# Calculated surface energy, mean nearest-neighbour distance and work function of films that contain aluminium

The surface energy, mean nearest-neighbour distance and work function of 11 films that contain aluminium were calculated with PBEsol, using VASP, and are collected in the table.

| crystal | crystal structure | film | surface energy (J/m²) | mean nearest-neighbour distance (Å) | work function (eV) |
|---|---|---|---|---|---|
| Al7Co(010) | C2/m | 7.1 Å | 1.3 | 2.60 | 4.2 |
| AlAg(11-20) | WC type | 8.8 Å | 1.1 | 2.69 | 4.2 |
| Al3CoNiPt(010) | Amm2 | 6.2 Å | 1.7 | 2.47 | 4.9 |
| Al4Co3(001) | C2/m | 13.5 Å | 1.9 | 2.36 | 4.3 |
| TiAl2Co2(110) | I4mm | 6.0 Å | 2.2 | 2.41 | 4.6 |
| Al2CoRu(110) | P4/mmm | 8.2 Å | 2.5 | 2.47 | 4.9 |
| Al2Ni(100) | C2/m | 19.3 Å | 1.2 | 2.48 | 4.5 |
| MgAl7(11-20) | R-3m | 7.2 Å | 1.0 | 2.78 | 3.9 |
| Al5Ni4Pt(110) | P4/mmm | 6.1 Å | 1.7 | 2.46 | 4.8 |
| AlAu2(001) | I4/mmm | 8.7 Å | 1.5 | 2.71 | 4.8 |
| AlCo(11-20) | WC type | 8.1 Å | 2.2 | 2.37 | 4.2 |

Al2CoRu(110) has the highest surface energy in the table (2.5 J/m²) and MgAl7(11-20) the lowest (1.0 J/m²). The mean nearest-neighbour distance tends to fall as the surface energy rises. Al2CoRu(110) and Al4Co3(001) go against this: Al2CoRu(110) has the higher surface energy (2.5 J/m² against 1.9 J/m²), yet its mean nearest-neighbour distance is larger (2.47 Å against 2.36 Å).